### Computed mean nearest-neighbour distance, density of states near the Fermi level and density for a set of crystals of four elements

The table below lists the mean nearest-neighbour distance, density of states near the Fermi level and density of 14 crystals of four elements, calculated with PBE in CP2K 2026.2. The column for mean atomic mass is derived from the chemical formulae rather than from the calculations.

| crystal | mean nearest-neighbour distance (Å) | DOS within 0.2 eV of the Fermi level (states/eV per atom) | mean atomic mass (u) | density (g/cm³) |
|---|---|---|---|---|
| LiZr2InNi (Cmmm) | 2.64 | 0.9 | 72.6 | 6.417 |
| YHfCoNi (Pmc2_1) | 2.60 | 0.8 | 96.3 | 8.963 |
| NbWSiGe (Pmm2) | 2.57 | 0.5 | 94.4 | 9.619 |
| Ti2Ni3PtSi2 (Pm) | 2.45 | 0.5 | 65.4 | 8.223 |
| Ni3PtSi2Ge2 (P4mm) | 2.39 | 0.3 | 71.6 | 8.820 |
| Ni3Ir3Si2Ge (P-6) | 2.35 | 0.6 | 97.9 | 12.652 |
| ZnSi2GeP4 (I-4) | 2.31 | 0.2 | 39.8 | 3.251 |
| Ti3Pb3S2O2 (C2) | 2.31 | 0.5 | 86.1 | 6.989 |
| NbSi3Ge2C2 (P3m1) | 2.13 | 0.3 | 43.3 | 4.947 |
| Ru2Pb2N3F3 (Fmm2) | 2.12 | 0.2 | 71.6 | 6.485 |
| Si3Ge2PbC2 (Cmm2) | 2.12 | 0.3 | 57.6 | 5.473 |
| Ca2TiNbO6 (P4/mmm) | 2.12 | 0.2 | 31.7 | 4.205 |
| SrCaRu2O6 (Amm2) | 2.10 | 0.7 | 42.6 | 5.885 |
| Nb2Cr2CN (P4mm) | 2.06 | 0.4 | 52.6 | 7.668 |

With a mean nearest-neighbour distance of 2.64 Å, LiZr2InNi stands at the top of the set. Nb2Cr2CN stands at the bottom, with 2.06 Å. On the whole, a higher mean atomic mass is accompanied by a larger mean nearest-neighbour distance. Ni3Ir3Si2Ge and LiZr2InNi go against this tendency. Ni3Ir3Si2Ge has the higher mean atomic mass of the two (97.9 u against 72.6 u). Yet its mean nearest-neighbour distance is smaller: 2.35 Å against 2.64 Å. A further exception concerns Ti3Pb3S2O2 and Ti2Ni3PtSi2: Ti3Pb3S2O2 has the higher mean atomic mass (86.1 u against 65.4 u), yet its mean nearest-neighbour distance is smaller than that of Ti2Ni3PtSi2 (2.31 Å against 2.45 Å).

These calculations do not indicate whether each crystal can be produced. Some of the crystals considered exist only on paper.